Table of ionisation energy, electron affinity and band gap for films with (110) faces

This entry gives ionisation energy, electron affinity and band gap for 6 films with (110) faces. The values come from PBE+D3(BJ) calculations in SIESTA. Before these calculations, all structures had been relaxed with PBE.

```
crystal         crystal structure    film  ionisation energy (eV)  electron affinity (eV)  band gap (eV)
InAs(110)             zinc blende  10.9 Å                     4.8                   4.141          0.668
InCuSe2(110)                I-42d   6.2 Å                     5.1                   4.239          0.875
Mg3ZnO4(110)               P4/mmm   8.5 Å                     4.8                   2.258          2.582
CsRbSnBr6(110)              F-43m   3.9 Å                     6.2                   4.262          1.910
Ga2O3(110)                   C2/m  12.0 Å                     6.8                   4.969          1.800
LiPN2(110)                  I-42d   8.1 Å                     6.0                   3.197          2.852
```

For InCuSe2(110) and CsRbSnBr6(110), the electron affinity is close (4.239 eV, 4.262 eV). The ionisation energy is 5.1 eV for InCuSe2(110) and 6.2 eV for CsRbSnBr6(110). The ionisation energy follows the electron affinity in most cases. A larger electron affinity tends to mean a higher ionisation energy. Compare InAs(110) with LiPN2(110). InAs(110) has the larger electron affinity (4.141 eV against 3.197 eV), but its ionisation energy is lower (4.8 eV against 6.0 eV).